## Worked example: mean nearest-neighbour distance and surface energy of films with (110) faces

Consider the 17 films with (110) faces in the table below, whose mean nearest-neighbour distance and surface energy have been obtained from MACE-MPA-0 calculations run in MACE 0.3.16.

```json
[
  {"crystal": "TaC(110)", "crystal structure": "rock salt", "film": "4.8 Å", "mean nearest-neighbour distance (Å)": 2.177, "surface energy (J/m²)": 2.8},
  {"crystal": "Ta3Co2Mo(110)", "crystal structure": "Fmm2", "film": "6.4 Å", "mean nearest-neighbour distance (Å)": 2.479, "surface energy (J/m²)": 2.6},
  {"crystal": "VMn(110)", "crystal structure": "CsCl type", "film": "4.1 Å", "mean nearest-neighbour distance (Å)": 2.490, "surface energy (J/m²)": 2.5},
  {"crystal": "TiMoSi4(110)", "crystal structure": "F222", "film": "8.2 Å", "mean nearest-neighbour distance (Å)": 2.487, "surface energy (J/m²)": 2.4},
  {"crystal": "BP(110)", "crystal structure": "zinc blende", "film": "20.9 Å", "mean nearest-neighbour distance (Å)": 1.938, "surface energy (J/m²)": 1.7},
  {"crystal": "HfO2(110)", "crystal structure": "P4_2/mnm", "film": "3.5 Å", "mean nearest-neighbour distance (Å)": 2.045, "surface energy (J/m²)": 1.6},
  {"crystal": "Ni2Si(110)", "crystal structure": "antifluorite", "film": "16.9 Å", "mean nearest-neighbour distance (Å)": 2.292, "surface energy (J/m²)": 1.6},
  {"crystal": "Al2CoCu(110)", "crystal structure": "P4/mmm", "film": "8.2 Å", "mean nearest-neighbour distance (Å)": 2.453, "surface energy (J/m²)": 1.5},
  {"crystal": "NbCoPb(110)", "crystal structure": "half-Heusler", "film": "6.3 Å", "mean nearest-neighbour distance (Å)": 2.557, "surface energy (J/m²)": 1.5},
  {"crystal": "AlCoAg(110)", "crystal structure": "I4mm", "film": "8.2 Å", "mean nearest-neighbour distance (Å)": 2.464, "surface energy (J/m²)": 1.4},
  {"crystal": "Co2NiSi6(110)", "crystal structure": "Immm", "film": "9.2 Å", "mean nearest-neighbour distance (Å)": 2.302, "surface energy (J/m²)": 1.4},
  {"crystal": "Zn2GaNi3(110)", "crystal structure": "P4/mmm", "film": "7.9 Å", "mean nearest-neighbour distance (Å)": 2.458, "surface energy (J/m²)": 1.4},
  {"crystal": "TiO2(110)", "crystal structure": "I4_1/amd", "film": "9.3 Å", "mean nearest-neighbour distance (Å)": 1.885, "surface energy (J/m²)": 1.1},
  {"crystal": "Al7Cu(110)", "crystal structure": "Pmmm", "film": "6.8 Å", "mean nearest-neighbour distance (Å)": 2.739, "surface energy (J/m²)": 0.7},
  {"crystal": "CdO(110)", "crystal structure": "zinc blende", "film": "10.8 Å", "mean nearest-neighbour distance (Å)": 2.184, "surface energy (J/m²)": 0.7},
  {"crystal": "NiPdSiGe(110)", "crystal structure": "Pmm2", "film": "9.4 Å", "mean nearest-neighbour distance (Å)": 2.407, "surface energy (J/m²)": 0.6},
  {"crystal": "MgCdSe2(110)", "crystal structure": "I-42d", "film": "4.2 Å", "mean nearest-neighbour distance (Å)": 2.541, "surface energy (J/m²)": 0.3}
]
```

Sorting the crystals by mean nearest-neighbour distance leaves the surface energy scattered, so within this table the two are not clearly related. Compare VMn(110) and AlCoAg(110). Their mean nearest-neighbour distance is almost equal (2.490 Å and 2.464 Å), while the surface energy is 2.5 J/m² for the first and 1.4 J/m² for the second.